The values in this table are substitution energy, change in volume per atom and distance to the site's neighbours for 9 point defects in crystals that contain aluminium, calculated in UPET 0.3.1 at the PET-OMat-S level.

\begin{tabular}{lrrrrr}
\hline
crystal & crystal structure & defect & substitution energy (eV) & change in volume (\%) & mean distance to neighbours (Å) \\
\hline
ScAlGa2N4 & P-42m & Cd-doped, cell of 32 atoms & 4.5 & 2.979 & 2.2657 \\
Al2GaN3 & Cm & Ge-doped, cell of 24 atoms & 3.7 & 0.408 & 1.9075 \\
GaAlP2 & R3m & C-doped, cell of 28 atoms & 2.4 & -3.251 & 2.0347 \\
AlGa3O6 & Cm & In-doped, cell of 30 atoms & 1.5 & 2.525 & 2.0369 \\
Al3NiPt & P3m1 & Co-doped, cell of 30 atoms & 1.3 & -1.397 & 2.5681 \\
GaAlSb2 & Cm & Cd-doped, −1.5\% biaxial strain in the (11-20) plane, cell of 32 atoms & 0.5 & 0.573 & 2.7795 \\
Nb2AlC & P6\_3/mmc & In-doped, cell of 32 atoms & 0.5 & 1.136 & 3.0454 \\
Ti2TaAl5 & P4/mmm & Nb-doped, cell of 32 atoms & -0.3 & 0.033 & 2.8378 \\
MgAlAg2 & Heusler & Pd-doped, cell of 32 atoms & -1.4 & -0.755 & 2.7506 \\
\hline
\end{tabular}

Looking at the distance to the site's neighbours, the range runs from 1.9075 Å for Ge-doped Al2GaN3 up to 3.0454 Å for In-doped Nb2AlC. If you compare distances to the site's neighbours and substitution energies, the crystals with the larger distances to the site's neighbours mostly have the lower substitution energies. In-doped Nb2AlC and Pd-doped MgAlAg2 are a case where the trend breaks. Although In-doped Nb2AlC has the larger distance to the site's neighbours, at 3.0454 Å versus 2.7506 Å, its substitution energy is higher, at 0.5 eV versus -1.4 eV. Among the crystals, 5 contain gallium. Their average distance to the site's neighbours is 2.2049 Å, against 2.8005 Å for the rest of the table.

The defect energies are for neutral defects, with atoms exchanged with the pure elements.